The 13 germanium-doped crystals in the table were treated with MACE-MPA-0 in MACE, and their substitution energy and distance to the site's neighbours are given as calculated.

<table>
<tr><th>crystal</th><th>crystal structure</th><th>defect</th><th>substitution energy (eV)</th><th>mean distance to neighbours (Å)</th></tr>
<tr><td>Al5InN6</td><td>P3m1</td><td>Ge-doped, cell of 48 atoms</td><td>2.5</td><td>1.895</td></tr>
<tr><td>MgAl2S4</td><td>Pnma</td><td>Ge-doped, cell of 28 atoms</td><td>2.5</td><td>2.270</td></tr>
<tr><td>TiTa3Al2C2</td><td>P3m1</td><td>Ge-doped, cell of 32 atoms</td><td>4.8</td><td>2.409</td></tr>
<tr><td>CeOs4P12</td><td>Im-3</td><td>Ge-doped, cell of 34 atoms</td><td>1.1</td><td>2.445</td></tr>
<tr><td>Ga4Se3S</td><td>–</td><td>Ge-doped, sheet, cell of 32 atoms</td><td>1.0</td><td>2.490</td></tr>
<tr><td>GaSe</td><td>–</td><td>Ge-doped, sheet, cell of 36 atoms</td><td>1.1</td><td>2.503</td></tr>
<tr><td>AlInS3</td><td>R3c</td><td>Ge-doped, cell of 30 atoms</td><td>1.1</td><td>2.549</td></tr>
<tr><td>GaIn3S6</td><td>R3</td><td>Ge-doped, cell of 30 atoms</td><td>1.1</td><td>2.602</td></tr>
<tr><td>Al4GaSb4P</td><td>R3m</td><td>Ge-doped, cell of 40 atoms</td><td>0.9</td><td>2.736</td></tr>
<tr><td>GaPt6Bi</td><td>P4/mmm</td><td>Ge-doped, cell of 32 atoms</td><td>0.7</td><td>2.803</td></tr>
<tr><td>SnS2</td><td>Fd-3m</td><td>Ge-doped, cell of 24 atoms</td><td>2.1</td><td>2.811</td></tr>
<tr><td>SnBiSbSe4</td><td>–</td><td>Ge-doped, sheet, cell of 28 atoms</td><td>0.4</td><td>2.908</td></tr>
<tr><td>Ag</td><td>fcc</td><td>Ge-doped, cell of 27 atoms</td><td>0.3</td><td>2.943</td></tr>
</table>

At the top of the substitution energy scale stands Ge-doped TiTa3Al2C2 with 4.8 eV, at the bottom Ge-doped Ag with 0.3 eV. Crystals with a higher substitution energy tend to have a smaller distance to the site's neighbours. Ge-doped SnS2 is an exception: its substitution energy is higher than that of Ge-doped Ga4Se3S (2.1 eV against 1.0 eV), yet its distance to the site's neighbours is larger (2.811 Å against 2.490 Å). Splitting the table into the 5 crystals that contain aluminium and the rest gives a mean substitution energy of 2.4 eV for the first group and 1.0 eV for the second.

Energies are for neutral defects, with the pure elements as the source and sink of exchanged atoms.